## Computed basal-plane product of resistivity and mean free path and Grüneisen parameter for a set of crystals that contain tellurium

Calculated basal-plane product of resistivity and mean free path and Grüneisen parameter are given below for 6 crystals that contain tellurium. All values were obtained with PBEsol using VASP.

```
crystal,structure,basal-plane product of resistivity and mean free path (×10⁻¹⁶ Ω m²),Grüneisen parameter at 300 K
YTe,WC type,12.0,1.5
CoTe,NiAs type,10.2,2.2
PdTe,NiAs type,11.7,2.2
AgInTe2,R-3m,13.3,2.2
AgSbTe2,R-3m,23.4,2.3
RhTe,NiAs type,11.5,2.3
```

The basal-plane product of resistivity and mean free path ranges from 10.2 ×10⁻¹⁶ Ω m² for CoTe to 23.4 ×10⁻¹⁶ Ω m² for AgSbTe2. Knowing the Grüneisen parameter of a crystal in this set gives little indication of its basal-plane product of resistivity and mean free path.